Set out below are the density, density of states near the Fermi level, volume per atom and formation energy of 11 crystals that contain tungsten. Every value was calculated with VASP 6.6.1, using PBE.

```
crystal,density (g/cm³),DOS within 0.2 eV of the Fermi level (states/eV per atom),volume per atom (Å³),formation energy (eV/atom)
Ca2WN2 (C2/m),5.8,0.41,16.8,-0.710
Nb2V2WMo (C2/m),9.6,0.50,16.3,-0.062
Pd2PtWSi4 (Pm),9.7,0.42,15.1,-0.428
HfNb2WN4 (P-6m2),11.5,0.36,10.9,-0.908
TaWMo2N4 (Pmm2),12.2,0.47,10.4,-0.485
NbW2Mo3 (Cmm2),12.7,0.50,16.3,-0.036
ZrW2N3 (P-3m1),12.8,0.44,10.8,-0.445
TiW2 (CdI2 type),14.3,1.07,16.1,-0.072
TaWC2 (P4/mmm),14.9,0.41,10.9,-0.204
W2CO (P-6m2),14.9,0.51,11.0,-0.290
NbW3 (Cu3Au type),15.7,1.45,17.0,0.484
```

The extremes of density of states near the Fermi level are found in NbW3 (1.45 states/eV per atom) and HfNb2WN4 (0.36 states/eV per atom). Taken as a whole, the table shows the formation energy increasing with the density of states near the Fermi level, albeit not in every case. The tendency does not hold for TaWMo2N4 and TaWC2. Although the density of states near the Fermi level of TaWMo2N4 is higher (0.47 states/eV per atom as against 0.41 states/eV per atom), its formation energy of -0.485 eV/atom is lower than the -0.204 eV/atom of TaWC2. The tendency is also broken by TiW2 and NbW2Mo3. Of the two, TiW2 has the higher density of states near the Fermi level, 1.07 states/eV per atom as against 0.50 states/eV per atom, while its formation energy (-0.072 eV/atom) is nonetheless lower than that of NbW2Mo3 (-0.036 eV/atom).